**Computed values of elastic constant C12 and volume per atom for crystals that contain titanium**

The following table contains calculated elastic constant C12 and volume per atom for 8 crystals that contain titanium. The calculations used EAM as implemented in LAMMPS 22 Jul 2025.

| crystal | structure | C12 (GPa) | volume per atom (Å³) |
|---|---|---|---|
| TiAg | CsCl type | 125.7 | 17.873 |
| Ti4W5 | P-3m1 | 156.1 | 16.582 |
| TiCuAg2 | P3m1 | 96.5 | 16.343 |
| Ti7Al4Cu3 | P4mm | 51.1 | 16.216 |
| TiTaCu2Ag | I4mm | 46.9 | 15.314 |
| Ti2TaCu3 | P3m1 | 144.1 | 15.137 |
| TiFePd6 | P4/mmm | 151.0 | 14.837 |
| TiCoNiCu | P4mm | 134.5 | 12.899 |

Of the crystals listed, Ti4W5 has the highest elastic constant C12 (156.1 GPa) and TiTaCu2Ag the lowest (46.9 GPa). In this table the elastic constant C12 and the volume per atom show no clear relation. Among the crystals, the 5 that contain copper average 94.6 GPa in elastic constant C12, against 144.3 GPa for the remainder.